### Longitudinal speed of sound, bulk modulus and Debye temperature across crystals that contain cobalt

The table lists longitudinal speed of sound, bulk modulus and Debye temperature for 15 crystals that contain cobalt, calculated with EAM in LAMMPS 22 Jul 2025.

| crystal | structure | longitudinal speed of sound (km/s) | bulk modulus (GPa) | elastic Debye temperature (K) |
|---|---|---|---|---|
| Fe5Co2 | Fmmm | 5.82 | 179 | 441.10 |
| Fe3Co4Ni5 | P4/mmm | 5.30 | 160 | 398.41 |
| FeCo7 | Cmm2 | 5.48 | 181 | 393.82 |
| FeCo3Ni | Cm | 5.29 | 166 | 386.82 |
| CoCu | Pmmn | 4.94 | 135 | 386.03 |
| Ti2Co3Ag | R-3m | 5.42 | 146 | 363.12 |
| Fe2CoNi | R-3m | 5.00 | 148 | 353.75 |
| Co3Ni3Pt | R3m | 4.84 | 180 | 350.05 |
| CoNiPd | P3m1 | 4.87 | 160 | 342.07 |
| Fe8Co4NiPd3 | Pmm2 | 4.82 | 150 | 321.03 |
| Co2NiPt | P4/mmm | 4.57 | 198 | 310.38 |
| CoAg | P4/nmm | 4.49 | 135 | 300.16 |
| Co2CuPt | Cm | 4.40 | 182 | 299.89 |
| FeCo5Pt6 | Cmmm | 4.41 | 232 | 284.97 |
| Fe2CoPt | Pmm2 | 4.23 | 172 | 267.42 |

Similar bulk modulus does not mean similar longitudinal speed of sound: Fe5Co2 and Co2CuPt have 179 GPa and 182 GPa, but 5.82 km/s and 4.40 km/s. In this set, the longitudinal speed of sound does not follow the bulk modulus in any clear way. The mean bulk modulus is 193 GPa for the 5 crystals that contain platinum and 156 GPa for the remainder.